## Computed change in volume per atom and distance to the site's neighbours of selected point defects in crystals that contain silicon

Below are the change in volume per atom and distance to the site's neighbours of 7 point defects in crystals that contain silicon. None of these values is measured: each was calculated with RPBE, using GPAW 26.7.0.

```
crystal     crystal structure                                           defect  change in volume (%)  mean distance to neighbours (Å)
HfSi                     Pnma                                           25% Nb                  -2.8                             2.73
TiSi2                    Fddd                                           25% Nb                   0.7                             2.72
Si2Ge13Sn                P3m1                                         7.69% In                   2.7                             2.70
WSi2                   I4/mmm  25% Ga, −0.5% biaxial strain in the (001) plane                   3.2                             2.67
SiC                    P6_3mc                       Al-doped, cell of 32 atoms                   1.0                             2.00
Si5GeSn2                   Cm                                           20% Al                   2.2                             2.57
Ti2NiPtSi4                 Pm                                           25% Bi                  12.6                             2.96
```

The distance to the site's neighbours and the change in volume per atom do not appear to be related in any clear way for these crystals. Ti2NiPtSi4 with 25% Bi has the largest change in volume per atom in the table, at 12.6 %, whereas the smallest change in volume per atom belongs to HfSi with 25% Nb, at -2.8 %.